Results for films with (110) faces: electron affinity, minimum direct gap and surface energy

This table contains 11 films with (110) faces. Their electron affinity, minimum direct gap and surface energy were not taken from experiment but calculated with PBEsol+D3 in SIESTA 5.4.2.

```
crystal	crystal structure	film	electron affinity (eV)	minimum direct gap (eV)	surface energy (J/m²)
GaCuSe2(110)	I-42d	5.9 Å	4.66	0.88	0.7
Zn2CdO3(110)	Cmc2_1	10.1 Å	4.87	0.92	1.4
AlAs(110)	zinc blende	10.1 Å	4.56	1.24	1.0
CdTe(110)	zinc blende	18.4 Å	4.05	1.25	0.4
ZnO(110)	zinc blende	9.7 Å	4.52	1.37	1.6
In2Ge2O7(110)	C2/m	10.6 Å	5.88	1.63	1.1
Sn2IF3(110)	Cmcm	8.1 Å	2.70	2.82	0.3
ZnS(110)	zinc blende	3.9 Å	3.00	3.19	0.7
RbI(110)	CsCl type	15.4 Å	1.45	3.30	0.3
ZnF2(110)	rutile	13.6 Å	4.77	3.40	0.8
RbCl(110)	CsCl type	16.5 Å	0.40	4.71	0.4
```

- In general, a larger electron affinity goes with a higher surface energy in this table, although the relation does not hold for every pair.
- One deviation is found for ZnF2(110) and ZnO(110). The electron affinity is 4.77 eV for ZnF2(110) and 4.52 eV for ZnO(110), while the surface energy is 0.8 J/m² and 1.6 J/m², so the surface energy of ZnF2(110) is lower despite its larger electron affinity.
- A further exception is found for Sn2IF3(110) and RbCl(110): the electron affinity of Sn2IF3(110) is larger (2.70 eV against 0.40 eV), yet its surface energy is lower (0.3 J/m² against 0.4 J/m²).
- Of the crystals listed, 3 contain oxygen. Their mean surface energy is 1.4 J/m², against 0.6 J/m² for the remaining entries.